Listed below are the elastic constant C33, elastic constant C11 and mean nearest-neighbour distance of 9 crystals of space group R-3 that contain selenium, as calculated with PBEsol in VASP 6.6.1. The mean atomic mass is not a result of the calculations. It follows directly from the chemical formula.

| crystal | mean atomic mass (u) | C33 (GPa) | C11 (GPa) | mean nearest-neighbour distance (Å) |
|---|---|---|---|---|
| Mg3SeO6 | 25 | 231.82 | 261.94 | 1.878 |
| Mg6WSeO12 | 30 | 227.11 | 251.90 | 1.909 |
| Mg6TeSeO12 | 27 | 214.90 | 244.96 | 1.915 |
| MgSiSe3 | 58 | 107.10 | 123.19 | 2.495 |
| AlGaSe3 | 67 | 129.39 | 128.49 | 2.515 |
| AlInSe3 | 76 | 113.41 | 117.59 | 2.566 |
| MgGeSe3 | 67 | 88.68 | 102.63 | 2.566 |
| MgHfSe3 | 88 | 103.50 | 104.44 | 2.637 |
| MgSnSe3 | 76 | 82.63 | 96.73 | 2.655 |

At the top end of the elastic constant C11 range stands Mg3SeO6 with 261.94 GPa. The bottom end is MgSnSe3 with 96.73 GPa. Across the table, a higher elastic constant C11 is mostly found in crystals whose elastic constant C33 is higher. One exception is AlInSe3: its elastic constant C33 is higher than that of MgSiSe3 (113.41 GPa against 107.10 GPa), yet its elastic constant C11 is lower, at 117.59 GPa against 123.19 GPa. The 3 crystals that contain oxygen have a mean elastic constant C11 of 252.93 GPa. For the others, the mean is 112.18 GPa. In the series MgSiSe3 123.19 GPa, MgGeSe3 102.63 GPa, MgSnSe3 96.73 GPa, only one element changes, moving down its group, and the elastic constant C11 falls step by step.